The following table contains the Young's modulus and Debye temperature of 16 crystals of space group Pc. None of the values are measured. They were obtained from calculations with PET-OMat-S in UPET 0.3.1. The mean atomic mass needs no calculation, since it is determined by the formula of each crystal.

| crystal | Young's modulus (GPa) | mean atomic mass (u) | elastic Debye temperature (K) |
|---|---|---|---|
| CsRbBr8 | 5.8 | 85.8 | 77 |
| Na2AlGaTe4 | 19.6 | 81.6 | 140 |
| AlGaAg2Te4 | 42.5 | 102.9 | 182 |
| Zn2CdHgTe2Se2 | 47.2 | 107.1 | 187 |
| Li2AlGaTe4 | 35.0 | 77.6 | 191 |
| ZnCd2HgS4 | 53.9 | 77.4 | 226 |
| ZnCd2WN4 | 113.9 | 66.3 | 325 |
| Ta2AsP | 267.1 | 116.9 | 390 |
| HfWO4 | 219.5 | 71.1 | 426 |
| HfWN2O2 | 284.9 | 70.4 | 482 |
| Zn2GeSnN4 | 195.3 | 47.3 | 502 |
| ZrWO4 | 248.7 | 56.5 | 506 |
| Mg2GeSnN4 | 183.4 | 37.0 | 554 |
| ZrVO4 | 218.7 | 34.4 | 601 |
| TiNbO4 | 230.1 | 34.1 | 624 |
| Zn2SiGeN4 | 261.8 | 35.9 | 654 |

In this set, Zn2SiGeN4 stands at the top in Debye temperature, with 654 K, and CsRbBr8 at the bottom, with 77 K. Crystals with a higher mean atomic mass tend to have a lower Debye temperature, although the relation is not strict. A case that does not fit is that of Ta2AsP and Na2AlGaTe4. The mean atomic mass is 116.9 u for Ta2AsP and 81.6 u for Na2AlGaTe4, and the Debye temperature is 390 K and 140 K, so the crystal with the higher mean atomic mass here has the higher Debye temperature. Another case that runs against the tendency involves Zn2CdHgTe2Se2 and CsRbBr8. The mean atomic mass is higher for Zn2CdHgTe2Se2, at 107.1 u, than for CsRbBr8, at 85.8 u, whereas the Debye temperature is higher for Zn2CdHgTe2Se2 (187 K) than for CsRbBr8 (77 K). Of the crystals listed, 4 contain tellurium. Their mean Debye temperature is 175 K, while the mean for all others is 447 K.